**Density of states near the Fermi level, change in volume per atom and distance to the site's neighbours for a set of gallium-doped crystals**

We calculated the density of states near the Fermi level, change in volume per atom and distance to the site's neighbours of 9 gallium-doped crystals with PBEsol in VASP 6.6.1, and the table summarizes the results.

```
crystal,crystal structure,defect,DOS within 0.4 eV of the Fermi level (states/eV per atom),change in volume (%),mean distance to neighbours (Å)
Mg,fcc,"Ga-doped, cell of 27 atoms",0.4,-1.45,3.1132
TiAl,Pmmm,"Ga-doped, cell of 24 atoms",1.0,-0.24,2.8483
Al3Ni2Cu,P4mm,"Ga-doped, cell of 24 atoms",0.3,2.64,2.8194
Al3NiPtRh,P4mm,"Ga-doped, cell of 24 atoms",0.4,0.19,2.7895
LiZn3,P6_3/mmc,"Ga-doped, cell of 24 atoms",0.2,1.39,2.7261
Ru,hcp,"Ga-doped, cell of 36 atoms",0.8,0.22,2.6944
Ba5Al5Pb,P-6m2,"Ga-doped, cell of 33 atoms",0.5,-0.43,2.6816
SrZn13,Fm-3c,"Ga-doped, cell of 28 atoms",0.2,0.82,2.6253
HfB2,P6/mmm,"Ga-doped, cell of 24 atoms",0.1,4.46,1.9825
```

Of all the crystals listed, Ga-doped TiAl has the highest density of states near the Fermi level, at 1.0 states/eV per atom. The lowest value belongs to Ga-doped HfB2, at 0.1 states/eV per atom. The density of states near the Fermi level and the change in volume per atom tend to move in opposite directions here: a higher density of states near the Fermi level usually comes with a smaller change in volume per atom. Ga-doped Ru and Ga-doped Mg go against this trend. Ga-doped Ru has the higher density of states near the Fermi level of the two (0.8 states/eV per atom against 0.4 states/eV per atom), yet its change in volume per atom (0.22 %) is larger than that of Ga-doped Mg (-1.45 %).